Using r2SCAN in the unnamed plane-wave code, the net spin moments per atom were calculated for 15 crystals that contain iron, and these values make up the table below. All calculations were done on structures that had previously been relaxed with PBE. The column for mean atomic mass follows from the formula alone and is therefore not a calculated result.

```
crystal       structure  mean atomic mass (u)  net moment per atom (μB)
Fe2Co2Au3Pt        P4mm                126.94                      1.30
Fe3Ni2Ir4Si3      P-3m1                 94.84                      0.98
FePd               R-3m                 81.13                      1.70
InFeCo4NiSb        R-3m                 73.36                      1.17
FeCu2Se3          P-6m2                 69.98                      0.56
Ti4CrFe2Ir          R3m                 68.42                      0.08
FeGe              P2_13                 64.24                      0.91
Fe3Co2Ni         P4/mmm                 57.35                      2.27
FeCo3B2            Fmm2                 42.38                      1.10
FeCuSO             P3m1                 41.86                      1.12
Fe7NiB4            Amm2                 41.07                      1.35
Fe2B             I4/mcm                 40.83                      1.53
FeSbO4            I-4m2                 40.27                      0.00
FeO            P4_2/mmc                 35.92                      1.95
VFeO4             I-4m2                 28.46                      0.00
```

For these crystals, the net spin moment per atom and the mean atomic mass vary without any clear connection to each other.